## Table: minimum optical phonon frequency, mean nearest-neighbour distance, elastic constant C33 and elastic constant C13 for crystals of space group R3c

We calculate minimum optical phonon frequency, mean nearest-neighbour distance, elastic constant C33 and elastic constant C13 for 8 crystals of space group R3c with PET-MAD-S 1.6, using UPET 0.3.1, and list them below.

| crystal | min. optical phonon at Γ (cm⁻¹) | mean nearest-neighbour distance (Å) | C33 (GPa) | C13 (GPa) |
|---|---|---|---|---|
| HfZnO3 | 76 | 1.9867 | 244 | 117 |
| SrHgF3 | −242 | 2.4308 | 41 | 43 |
| LiAgH3 | 145 | 1.9011 | 69 | 34 |
| SrHgCl3 | −116 | 2.9037 | 35 | 29 |
| LiAgCl3 | 48 | 2.5336 | 57 | 27 |
| LiVS3 | 112 | 2.2151 | 73 | 24 |
| SrHgBr3 | −88 | 3.0263 | 33 | 23 |
| Na3AsS3 | 74 | 2.5059 | 29 | 15 |

Sorting by minimum optical phonon frequency roughly reverses the order by mean nearest-neighbour distance: the higher the minimum optical phonon frequency, the smaller the mean nearest-neighbour distance, on the whole. Exceptions exist, among them LiAgCl3 and SrHgF3. The minimum optical phonon frequency of LiAgCl3 is higher (48 cm⁻¹ versus −242 cm⁻¹), while its mean nearest-neighbour distance is larger (2.5336 Å versus 2.4308 Å). The series SrHgF3 −242 cm⁻¹, SrHgCl3 −116 cm⁻¹, SrHgBr3 −88 cm⁻¹ shows the minimum optical phonon frequency increasing steadily down the group. The table gives imaginary frequencies a minus sign. A structure with such a frequency is not stable in the form shown.